### Maximum zone-centre phonon frequency without LO shift, lattice parameter b, phonon-limited resistivity at 300 K and electron mean free path at 300 K of crystals of space group P2 that contain silicon

The table below lists the maximum zone-centre phonon frequency without LO shift, lattice parameter b, phonon-limited resistivity at 300 K and electron mean free path at 300 K of 8 crystals of space group P2 that contain silicon, all calculated with PBEsol in the unnamed code.

\begin{tabular}{lrrrr}
\hline
crystal & max. phonon at Γ, no LO shift (cm⁻¹) & b (Å) & resistivity from phonons at 300 K (μΩ cm) & electron mean free path at 300 K (nm) \\
\hline
TiNbWSi6 & 422 & 6.49 & 32.6 & 8 \\
ZrTiWSi6 & 411 & 6.57 & 17.6 & 15 \\
ZrTiTaSi6 & 395 & 6.66 & 13.8 & 14 \\
HfTiWSi6 & 415 & 6.55 & 16.7 & 15 \\
TiVWSi6 & 438 & 6.40 & 37.6 & 7 \\
ZrTaVSi6 & 417 & 6.57 & 18.1 & 14 \\
ZrTaNbSi6 & 398 & 6.66 & 15.6 & 17 \\
ZrTaMoSi6 & 412 & 6.58 & 31.6 & 8 \\
\hline
\end{tabular}

Of the crystals listed, TiVWSi6 has the highest maximum zone-centre phonon frequency without LO shift, at 438 cm⁻¹, whilst ZrTiTaSi6 has the lowest, at 395 cm⁻¹. Taken across the table, the crystals with the higher maximum zone-centre phonon frequency without LO shift mostly show the smaller lattice parameter b. Compare ZrTaVSi6 and HfTiWSi6. Although ZrTaVSi6 has the higher maximum zone-centre phonon frequency without LO shift (417 cm⁻¹, with 415 cm⁻¹ for HfTiWSi6), its lattice parameter b is larger, at 6.57 Å against 6.55 Å. Averaged over the 5 crystals that contain zirconium, the maximum zone-centre phonon frequency without LO shift is 407 cm⁻¹. For the remainder the average is 425 cm⁻¹.